### Densities of states near the Fermi level for a set of crystals of space group P4/mmm

For 10 crystals of space group P4/mmm, the densities of states near the Fermi level were calculated with LDA, using FLEUR, and are collected in the table that follows. The structures on which these results rest had been relaxed with PBE beforehand. The mean atomic mass requires no calculation of the kind described above, since it is fixed by the formula.

```json
[
  {"crystal": "Pt3Ir", "DOS within 0.2 eV of the Fermi level (states/eV per atom)": 1.70, "mean atomic mass (u)": 194.4},
  {"crystal": "FeCo3", "DOS within 0.2 eV of the Fermi level (states/eV per atom)": 1.22, "mean atomic mass (u)": 58.2},
  {"crystal": "Mn5Pt2Re", "DOS within 0.2 eV of the Fermi level (states/eV per atom)": 0.77, "mean atomic mass (u)": 106.4},
  {"crystal": "SrCaCu2Se4", "DOS within 0.2 eV of the Fermi level (states/eV per atom)": 0.32, "mean atomic mass (u)": 71.3},
  {"crystal": "La2AlRuO6", "DOS within 0.2 eV of the Fermi level (states/eV per atom)": 0.28, "mean atomic mass (u)": 50.2},
  {"crystal": "Ba2TiTaO6", "DOS within 0.2 eV of the Fermi level (states/eV per atom)": 0.23, "mean atomic mass (u)": 59.9},
  {"crystal": "Ba2TiNbO6", "DOS within 0.2 eV of the Fermi level (states/eV per atom)": 0.21, "mean atomic mass (u)": 51.1},
  {"crystal": "Sr2TiNbO6", "DOS within 0.2 eV of the Fermi level (states/eV per atom)": 0.20, "mean atomic mass (u)": 41.2},
  {"crystal": "Ca2TiNbO6", "DOS within 0.2 eV of the Fermi level (states/eV per atom)": 0.20, "mean atomic mass (u)": 31.7},
  {"crystal": "Sr2NbBiO6", "DOS within 0.2 eV of the Fermi level (states/eV per atom)": 0.13, "mean atomic mass (u)": 57.3}
]
```

In most cases, the crystals whose mean atomic mass is higher are also those whose density of states near the Fermi level is higher. Consider, as a counterexample, SrCaCu2Se4 and FeCo3. The mean atomic mass is 71.3 u for SrCaCu2Se4 and 58.2 u for FeCo3, whereas the density of states near the Fermi level is 0.32 states/eV per atom and 1.22 states/eV per atom, so the density of states near the Fermi level of SrCaCu2Se4 is lower despite its higher mean atomic mass. Sr2NbBiO6 and La2AlRuO6 provide another counterexample. With 57.3 u against 50.2 u, Sr2NbBiO6 has the higher mean atomic mass of the two, but its density of states near the Fermi level, 0.13 states/eV per atom, is lower than the value of 0.28 states/eV per atom for La2AlRuO6. The density of states near the Fermi level is highest for Pt3Ir, which reaches 1.70 states/eV per atom, and lowest for Sr2NbBiO6, which has 0.13 states/eV per atom. The crystals FeCo3 and Sr2NbBiO6 have nearly the same mean atomic mass (58.2 u and 57.3 u) but clearly different densities of states near the Fermi level (1.22 states/eV per atom and 0.13 states/eV per atom).